Using VASP 6.6.1 with r2SCAN, the band gap on the k-point mesh and maximum atomic spin moment were calculated for 10 crystals that contain aluminium, and the results are gathered in the table. All calculations start from structures that had already been relaxed with PBE+U. A gap below 0.1 eV counts as zero. Note on the columns: the mean atomic mass is derived from the formula, not from the calculations. Calculations of this kind do not tell us whether all of these crystals can actually be made, and some of them exist only on paper.

<table>
<tr><th>crystal</th><th>structure</th><th>gap on the k-point mesh (eV)</th><th>mean atomic mass (u)</th><th>max. spin moment of an atom (μB)</th></tr>
<tr><td>VMnAlO4</td><td>Imma</td><td>0.67</td><td>28.1</td><td>4.5</td></tr>
<tr><td>V4Al6O15</td><td>P1</td><td>0.74</td><td>24.2</td><td>1.8</td></tr>
<tr><td>V2Al4O9</td><td>Pbam</td><td>1.03</td><td>23.6</td><td>1.9</td></tr>
<tr><td>Rb2Cr2Al2O7</td><td>P-3m1</td><td>1.54</td><td>33.9</td><td>2.8</td></tr>
<tr><td>Al3Fe2AgO8</td><td>R3m</td><td>0.30</td><td>30.6</td><td>4.0</td></tr>
<tr><td>Mn2AlO3F</td><td>Pnma</td><td>0.12</td><td>29.1</td><td>4.6</td></tr>
<tr><td>AlNi2O4</td><td>spinel</td><td>0.00</td><td>29.8</td><td>1.4</td></tr>
<tr><td>VAl7Bi4O18</td><td>P2</td><td>0.91</td><td>45.5</td><td>1.8</td></tr>
<tr><td>V3AlCu3O8</td><td>C2/m</td><td>0.00</td><td>33.2</td><td>1.8</td></tr>
<tr><td>AlFeAg2F7</td><td>Imma</td><td>0.00</td><td>39.2</td><td>3.7</td></tr>
</table>

We find no consistent pattern linking the band gap on the k-point mesh to the mean atomic mass in this table.